The density and mean nearest-neighbour distance of 20 crystals that contain gold were obtained from EAM calculations run in LAMMPS 22 Jul 2025, and the results are tabulated here.

```
crystal    structure  density (g/cm³)  mean nearest-neighbour distance (Å)
Fe6AuPt       P4/mmm           12.143                                2.578
Ni2CuAu5        P2/m           16.065                                2.703
AgAu2          P-3m1           16.458                                2.851
AgAu3           Pmm2           17.174                                2.847
Cu2Ag3Au3      P-4m2           13.738                                2.795
AuPd3Pt         Pmmm           15.594                                2.738
CuAu2           C2/c           17.052                                2.707
Au2PdPt        P-6m2           18.060                                2.815
Au3Pd          Fm-3m           17.390                                2.786
Ag8Au         I4/mmm           11.503                                2.869
AuPt3           Cmmm           20.943                                2.793
Au3Pt3Mo2       P4mm           17.305                                2.791
Cu5Au           P2/m           11.397                                2.547
AgAu3Pd4        C2/m           14.775                                2.792
AuMo2          P-3m1           13.056                                2.744
AgAu3           C2/m           17.236                                2.855
TiAu4           I4/m           15.936                                2.904
Ti6AgAu       P4/mmm            6.816                                2.936
AuPd          P4/nmm           15.888                                2.790
Ag2Au3Pt        P4mm           16.770                                2.816
```

In this set of crystals, the density gave no clear indication of the mean nearest-neighbour distance. The mean nearest-neighbour distance ranged from 2.547 Å for Cu5Au to 2.936 Å for Ti6AgAu.